Crystals that contain hydrogen: density and mean nearest-neighbour distance

For 9 crystals that contain hydrogen, the table gives density and mean nearest-neighbour distance. The values come from PET-OMAD-S calculations that I run in UPET 0.3.1. The mean atomic mass is taken from the formula, not from the calculations.

| crystal | structure | mean atomic mass (u) | density (g/cm³) | mean nearest-neighbour distance (Å) |
|---|---|---|---|---|
| Ag2H | CdI2 type | 72.2 | 10.0 | 2.106 |
| PbHBrO | Pnma | 76.0 | 6.8 | 1.773 |
| InHO2 | Pmn2_1 | 37.0 | 6.2 | 1.432 |
| Ba2AlGaSi2H2 | Cm | 53.7 | 4.4 | 2.132 |
| CsH | CsCl type | 67.0 | 4.3 | 3.232 |
| Na2HI | P4/mmm | 43.5 | 2.7 | 2.978 |
| Ca2HN | R-3m | 23.8 | 2.5 | 2.444 |
| NaLi3H8N4 | C2 | 6.7 | 1.3 | 1.310 |
| PH4F | P6_3mc | 9.0 | 1.0 | 1.481 |

PH4F has the lowest density, 1.0 g/cm³, and Ag2H the highest, 10.0 g/cm³. As a rule, though not a strict one, a crystal with a higher density also has a higher mean atomic mass.

Against this tendency, InHO2 has a higher density than CsH (6.2 g/cm³ against 4.3 g/cm³) and yet a lower mean atomic mass (37.0 u against 67.0 u). The atoms of CsH are heavier, yet it is less dense than InHO2. The reason is that they take up more room, 26.0 Å³ per atom against 9.9 Å³, and density is the mean atomic mass divided by the volume per atom.